VASP calculations with Hartree-Fock provided the cohesive energies of the 9 crystals that contain phosphorus in the table. Before these calculations, the structures had been relaxed with r2SCAN. The mean atomic mass is not a result of the calculations. It follows from the chemical formula.

```
crystal	structure	mean atomic mass (u)	cohesive energy (eV/atom)
Ag3P	R-3m	89	1.0
BaP	P-6m2	84	2.1
In2AsP	P-4m2	84	1.7
B3Sb2P	Cmc2_1	51	2.5
ZnAlPSe	R3m	51	2.2
AlPSe2S2	C2	47	1.9
AlP	zinc blende	29	2.7
B6SbP5	P31m	28	3.1
MgP2O6	C2/m	20	3.1
```

Where the mean atomic mass is higher, the cohesive energy is mostly lower. B3Sb2P and AlPSe2S2 are one exception. B3Sb2P has the higher mean atomic mass of the two, 51 u compared with 47 u, while its cohesive energy, 2.5 eV/atom, is higher than that of AlPSe2S2, 1.9 eV/atom.